Calculated values of the volume per atom and formation energy are reported here for 12 crystals of space group P4/mmm. All calculations were carried out in VASP at the PBEsol level.

| crystal | volume per atom (Å³) | formation energy (eV/atom) |
|---|---|---|
| Ba3HfNb2O9 | 13.747 | -3.1777 |
| La2ScRuO6 | 12.531 | -2.7857 |
| K3TaV2O9 | 11.546 | -2.3741 |
| Cs2InHgBr6 | 34.853 | -1.2656 |
| Ti2TaRu3 | 14.558 | -0.6098 |
| FeRuSi4 | 13.253 | -0.4576 |
| GaInSe2 | 22.458 | -0.3981 |
| GeSnPb2Se4 | 26.422 | -0.3925 |
| AlSnTe2 | 27.912 | -0.1852 |
| VZn2Au | 14.373 | -0.0665 |
| MgZnCd4N4 | 14.724 | 0.3599 |
| ZnCr2Ni | 12.145 | 0.3704 |

The largest volume per atom in the table is found for Cs2InHgBr6 (34.853 Å³), the smallest for K3TaV2O9 (11.546 Å³). No consistent trend of the volume per atom with the formation energy could be identified in the table. The 3 crystals that contain oxygen have a mean volume per atom of 12.608 Å³. For the others, the mean is 20.078 Å³.